### Calculated ionisation energy and band gap of films that contain magnesium

We calculated the ionisation energy and band gap of 8 films that contain magnesium. The calculations used RPBE and were run in GPAW. These calculations start from structures relaxed with a different method, PBEsol.

```json
[
  {"crystal": "MgWO4(110)", "crystal structure": "I4_1/amd", "film": "9.5 Å", "ionisation energy (eV)": 7.12, "band gap (eV)": 4.01},
  {"crystal": "MgTa2O6(001)", "crystal structure": "P4_2/mnm", "film": "18.4 Å", "ionisation energy (eV)": 7.27, "band gap (eV)": 2.77},
  {"crystal": "MgZnSe2(11-20)", "crystal structure": "R3m", "film": "8.2 Å", "ionisation energy (eV)": 5.89, "band gap (eV)": 2.44},
  {"crystal": "MgCdSe2(110)", "crystal structure": "I-42d", "film": "10.6 Å", "ionisation energy (eV)": 5.90, "band gap (eV)": 2.12},
  {"crystal": "MgCd2O3(11-20)", "crystal structure": "P3m1", "film": "3.4 Å", "ionisation energy (eV)": 5.46, "band gap (eV)": 1.84},
  {"crystal": "MgTe3(100)", "crystal structure": "P-42_1m", "film": "3.9 Å", "ionisation energy (eV)": 4.69, "band gap (eV)": 1.02},
  {"crystal": "Mg2AsCl(11-20)", "crystal structure": "R3m", "film": "6.5 Å", "ionisation energy (eV)": 4.55, "band gap (eV)": 0.71},
  {"crystal": "Mg2Si(110)", "crystal structure": "antifluorite", "film": "8.9 Å", "ionisation energy (eV)": 3.76, "band gap (eV)": 0.62}
]
```

The ionisation energy and the band gap tend to rise together. A higher ionisation energy usually comes with a larger band gap. MgTa2O6(001) and MgWO4(110) go against this. MgTa2O6(001) has a higher ionisation energy (7.27 eV against 7.12 eV), yet its band gap is smaller (2.77 eV against 4.01 eV). Of all crystals in the table, MgWO4(110) has the largest band gap and Mg2Si(110) the smallest.